Below are calculated longitudinal speed of sound, elastic constant C13 and density for 14 crystals that contain yttrium. The method throughout is MACE-MPA-0, and the code is MACE.

```
crystal     structure  longitudinal speed of sound (km/s)  C13 (GPa)  density (g/cm³)
LuYHg6           R-3m                                2.34         42           13.030
Lu3YZr4Hf8      P-6m2                                3.57         42           10.307
Ba2YTaO6       P4/mmm                                5.72         63            6.737
YGaO3             R3c                                5.90         68            5.834
YPtSn2         P4/mmm                                3.60         71            9.713
YSc4N5           R-3m                                9.09         75            4.616
Y3In2N5          R-3m                                6.14         76            6.682
YIn2N3          P-3m1                                5.92         78            7.279
Y2ScAlN4          R3m                                7.96         90            5.128
LuYSc2O6           R3                                6.72         93            5.702
YInO3             R3c                                6.12         97            5.920
LaYAl2O6       P4/mmm                                7.82        122            5.870
KYCo2O6        P4/mmm                                6.54        126            5.141
YZrCo6B4       P6/mmm                                7.08        158            7.581
```

The longitudinal speed of sound ranges from 2.34 km/s for LuYHg6 up to 9.09 km/s for YSc4N5. Where the density is higher, the longitudinal speed of sound is usually lower. Take YZrCo6B4 (density 7.581 g/cm³, longitudinal speed of sound 7.08 km/s) and YGaO3 (density 5.834 g/cm³, longitudinal speed of sound 5.90 km/s). The first has the higher density, but its longitudinal speed of sound is higher, which goes against the trend. A further exception comes from comparing LaYAl2O6 with KYCo2O6. For density, LaYAl2O6 reaches 5.870 g/cm³ and KYCo2O6 reaches 5.141 g/cm³, so the density of LaYAl2O6 is higher. Even so, the longitudinal speed of sound of LaYAl2O6 (7.82 km/s) is higher than that of KYCo2O6 (6.54 km/s). The 3 crystals that contain scandium have a mean longitudinal speed of sound of 7.92 km/s. The others average 5.52 km/s. Whether all of these crystals can be made is not something these calculations reveal. Some of them exist only on paper.